### Band gaps for a set of crystals that contain oxygen

The table lists band gaps for 16 crystals that contain oxygen, calculated with r2SCAN in VASP. The geometries were taken from a previous relaxation with PBE. The mean atomic mass is not a calculated result. It follows from the chemical formula.

| crystal | structure | band gap (eV) | mean atomic mass (u) |
|---|---|---|---|
| TiAu2MoO6 | P4/mmm | 0.00 | 63 |
| Ag5Pb2O6 | P-31m | 0.00 | 81 |
| BaSrRu2O6 | Fm-3m | 0.00 | 52 |
| LaFeBiO | P4/nmm | 0.00 | 105 |
| Zr2CO | R-3m | 0.00 | 53 |
| Cd4SiSnO8 | P2/m | 0.98 | 52 |
| Ti2Ge3SnO9 | P4/mmm | 1.72 | 38 |
| NaSbO2 | C2/c | 1.80 | 44 |
| RbPb2IO6 | Fm-3m | 2.29 | 72 |
| SiO2 | fluorite | 2.31 | 20 |
| PbSb2O6 | P-31m | 2.37 | 61 |
| Na6BrClO2 | P4/mmm | 2.50 | 29 |
| Ge2SnO6 | C222 | 2.99 | 40 |
| ScNbGe2O6 | Amm2 | 3.32 | 38 |
| Zr2HfTiO8 | C222 | 3.39 | 45 |
| RbLiSO4 | P6_3 | 5.93 | 27 |

Band gap and mean atomic mass tend to move in opposite directions here. Crystals with a larger band gap mostly show a lower mean atomic mass. The tendency does not hold for Zr2HfTiO8 compared with SiO2. With band gap values of 3.39 eV and 2.31 eV, their mean atomic masses are 45 u and 20 u, so the mean atomic mass of Zr2HfTiO8 is higher. RbPb2IO6 and SiO2 have nearly the same band gap (2.29 eV and 2.31 eV) but clearly different mean atomic masses (72 u and 20 u).